Crystals that contain antimony: calculated Poisson's ratio and bulk modulus

Calculated values of the Poisson's ratio and bulk modulus are reported for 19 crystals that contain antimony. The unnamed code was used throughout, with PBE+D3(BJ) as the method.

| crystal | structure | Poisson's ratio | bulk modulus (GPa) |
|---|---|---|---|
| AgSbI4 | P3m1 | 0.4559 | 30 |
| SnSb2O6 | R3 | 0.3364 | 47 |
| AlSbTeSe2 | R3m | 0.2950 | 38 |
| InBi2SbTe4S2 | Pm | 0.2807 | 35 |
| In2SbBr | Cm | 0.2774 | 16 |
| Sb4S3O3 | C2 | 0.2730 | 17 |
| BiSbN2F2 | C2/c | 0.2634 | 67 |
| BiSbS2I2 | Pmn2_1 | 0.2614 | 22 |
| Sb4Te3S3 | C2/m | 0.2588 | 35 |
| BiSbTe2S | R3m | 0.2516 | 40 |
| Sb2Te2S | R3m | 0.2468 | 41 |
| BiSbTeSe2 | R3m | 0.2427 | 40 |
| ScSbTe2S | R3m | 0.2426 | 36 |
| BiSbSe3 | R3m | 0.2407 | 40 |
| BiSbTe3 | R3m | 0.2391 | 39 |
| BiSbS3 | P2_1/m | 0.2351 | 33 |
| BiSbTe3 | P2_1/m | 0.2348 | 37 |
| Sb2Te3 | R-3m | 0.2315 | 40 |
| Ga2SbBr | Cm | 0.2279 | 16 |

Of all entries, AgSbI4 shows the highest Poisson's ratio (0.4559) and Ga2SbBr the lowest (0.2279). The bulk modulus does not vary in any systematic way with the Poisson's ratio for these crystals. Although Sb2Te3 and Ga2SbBr have nearly equal values of the Poisson's ratio, 0.2315 and 0.2279, the bulk modulus is 40 GPa for Sb2Te3 and 16 GPa for Ga2SbBr.

The synthesizability of these crystals cannot be inferred from calculations of this kind, and a number of them exist only on paper.